# Calculated work function and density of states near the Fermi level of films that contain cobalt

This page collects calculated work function and density of states near the Fermi level for 19 films that contain cobalt. The calculations used WC as implemented in SIESTA. The crystal structures were relaxed beforehand with PBEsol.

\begin{tabular}{lrrrr}
\hline
crystal & crystal structure & film & work function (eV) & DOS within 0.2 eV of the Fermi level (states/eV per atom) \\
\hline
Li2Mg4CoAu(11-20) & R-3m & 11.3 Å & 3.5 & 0.561 \\
CaCoNiAs2(100) & I-4m2 & 6.0 Å & 3.7 & 0.678 \\
BaCo2As2(101) & I4/mmm & 11.1 Å & 3.7 & 0.852 \\
SrCo2P2(101) & I4/mmm & 7.1 Å & 3.9 & 0.530 \\
CoAg(11-20) & WC type & 6.7 Å & 4.2 & 1.153 \\
CoCu(11-20) & WC type & 4.9 Å & 4.3 & 1.073 \\
LaCo2As2(101) & I4/mmm & 11.2 Å & 4.4 & 0.631 \\
AlCo(001) & P2\_13 & 9.1 Å & 4.4 & 1.196 \\
VAlCo2(110) & Heusler & 8.0 Å & 4.6 & 0.827 \\
CoCu4(100) & C2/m & 7.3 Å & 4.7 & 0.882 \\
GaCo3(0001) & P6\_3/mmc & 8.1 Å & 4.7 & 1.232 \\
Fe2CoPt(001) & Cmcm & 4.1 Å & 4.8 & 0.793 \\
Co3Mo(0001) & P6\_3/mmc & 6.0 Å & 4.8 & 1.040 \\
CoNiSi4(11-20) & R-3m & 5.7 Å & 4.8 & 0.574 \\
ZrCo6Si6(10-11) & P6/mmm & 11.0 Å & 4.9 & 0.645 \\
CoRh(10-10) & NiAs type & 4.5 Å & 4.9 & 1.319 \\
Co2NiSi6(100) & I4/mmm & 7.5 Å & 5.0 & 0.520 \\
CoNiPd2(110) & Pmm2 & 6.4 Å & 5.0 & 1.309 \\
CoSi2(111) & fluorite & 18.4 Å & 5.1 & 0.476 \\
\hline
\end{tabular}

The highest density of states near the Fermi level in the table belongs to CoRh(10-10) (1.319 states/eV per atom), the lowest to CoSi2(111) (0.476 states/eV per atom). Knowing the work function of a crystal in this table says little about its density of states near the Fermi level. The mean density of states near the Fermi level is 0.554 states/eV per atom for the 4 crystals that contain silicon and 0.938 states/eV per atom for all others.